# Films with (0001) faces that contain tellurium: mean nearest-neighbour distance and surface energy

Consider 6 films with (0001) faces that contain tellurium. For each of them, mean nearest-neighbour distance and surface energy were calculated with PET-OMAD-S, using UPET, and the results are collected in the table.

| crystal | crystal structure | film | mean nearest-neighbour distance (Å) | surface energy (J/m²) |
|---|---|---|---|---|
| Te(0001) | P3_121 | 9.9 Å | 2.854 | 0.43 |
| Nb3Te4(0001) | P6_3/m | 3.6 Å | 2.713 | 0.63 |
| InMo3Te3(0001) | P6_3/m | 4.6 Å | 2.732 | 0.87 |
| RbMo3Te3(0001) | P6_3/m | 9.1 Å | 2.813 | 0.76 |
| GeSb2Te2Se2(0001) | R-3m | 13.0 Å | 2.871 | 0.28 |
| TlMo3Te3(0001) | P6_3/m | 9.1 Å | 2.779 | 0.85 |

As a rule, though not without exceptions, a higher surface energy goes with a smaller mean nearest-neighbour distance in this table. Compare TlMo3Te3(0001) with Nb3Te4(0001). With 0.85 J/m² against 0.63 J/m², TlMo3Te3(0001) has the higher surface energy, and still its mean nearest-neighbour distance is larger: 2.779 Å against 2.713 Å.